Table of band gap, mean nearest-neighbour distance and effective electron mass: crystals of space group P4/mmm that contain oxygen

Using VASP and PBE, the band gap, mean nearest-neighbour distance and effective electron mass were calculated for 11 crystals of space group P4/mmm that contain oxygen. The results are tabulated below.

```
crystal,band gap (eV),mean nearest-neighbour distance (Å),electron mass (mₑ)
CsScNb2O7,1.09,2.0990,0.48
Sr3Zr2PbO9,1.11,2.2666,0.34
HfSiGe2O6,1.12,2.0072,0.23
TaHO2,1.35,1.9254,0.48
Ba2SeO,1.48,3.1205,0.43
LuY2ClO4,1.54,2.3437,0.52
Sr3HfSn2O9,1.65,2.2255,0.26
BaSrTi2O6,1.75,2.1456,0.59
Ti2SnPb3O9,1.78,2.1496,0.73
La3ScAl2O9,2.97,2.0766,0.63
Sr3Zr2HfO9,3.38,2.2493,0.52
```

The effective electron masses range from 0.23 mₑ for HfSiGe2O6 to 0.73 mₑ for Ti2SnPb3O9. There is a general tendency for the band gap to increase along with the effective electron mass, with some departures from it. One departure concerns CsScNb2O7 and Sr3HfSn2O9. The effective electron mass is 0.48 mₑ for CsScNb2O7 and 0.26 mₑ for Sr3HfSn2O9, while the band gap is 1.09 eV and 1.65 eV respectively, so the band gap of CsScNb2O7 is smaller despite the larger effective electron mass. For the 3 entries that contain hafnium, the effective electron mass averages 0.34 mₑ. The corresponding mean for the other entries is 0.53 mₑ.

Measured band gaps are usually larger than those calculated with PBE.